The 8 crystals of space group I4mm that contain germanium in the table are listed with their lattice parameter a and density of states near the Fermi level. These were obtained from calculations with PBEsol in SIESTA 5.4.2.

```
crystal     a (Å)  DOS within 0.2 eV of the Fermi level (states/eV per atom)
SrAgGe3     4.558                                                       0.27
SrCuGe3     4.460                                                       0.24
SrPdGe3     4.495                                                       0.37
NbW2Si3Ge3  3.276                                                       0.25
TaWGe       3.344                                                       0.73
SrAuGe3     4.598                                                       0.27
WSiGe       3.262                                                       0.16
VWGe        3.223                                                       0.92
```

Highest value of lattice parameter a: SrAuGe3, 4.598 Å. Lowest value: VWGe, 3.223 Å. Sorting by the lattice parameter a does not give any clear pattern in the density of states near the Fermi level. The lattice parameter a increases at every step along SrCuGe3 4.460 Å, SrAgGe3 4.558 Å, SrAuGe3 4.598 Å, where only one element changes down a group.